Crystals of space group P4/mmm: computed transverse speed of sound, elastic constant C44 and longitudinal speed of sound

The table lists the transverse speed of sound, elastic constant C44 and longitudinal speed of sound of 8 crystals of space group P4/mmm, which we calculate with SevenNet-l3i5 in SevenNet.

\begin{tabular}{lrrr}
\hline
crystal & transverse speed of sound (km/s) & C44 (GPa) & longitudinal speed of sound (km/s) \\
\hline
Mn2CoPd & 2.700 & 85.3 & 5.39 \\
RbKNb2O6 & 4.590 & 82.7 & 7.92 \\
NbTeF2 & 2.730 & 15.9 & 5.30 \\
InAgO & 1.252 & 9.8 & 2.92 \\
FeSi2 & 3.535 & 55.6 & 7.47 \\
MnCrS2 & 2.817 & 26.1 & 5.27 \\
Cs2HgPBr6 & 1.552 & 8.3 & 2.90 \\
Sr3Zr2SnO9 & 3.999 & 70.9 & 7.01 \\
\hline
\end{tabular}

Mn2CoPd has the highest elastic constant C44 in the table (85.3 GPa), and Cs2HgPBr6 has the lowest elastic constant C44 (8.3 GPa). Crystals with a higher elastic constant C44 mostly have a higher longitudinal speed of sound as well. A case that does not fit is the comparison of Mn2CoPd (elastic constant C44 85.3 GPa, longitudinal speed of sound 5.39 km/s) with FeSi2 (elastic constant C44 55.6 GPa, longitudinal speed of sound 7.47 km/s), where the higher elastic constant C44 is accompanied by a lower longitudinal speed of sound.

Whether each crystal can be made lies outside what these calculations show, and some exist only on paper.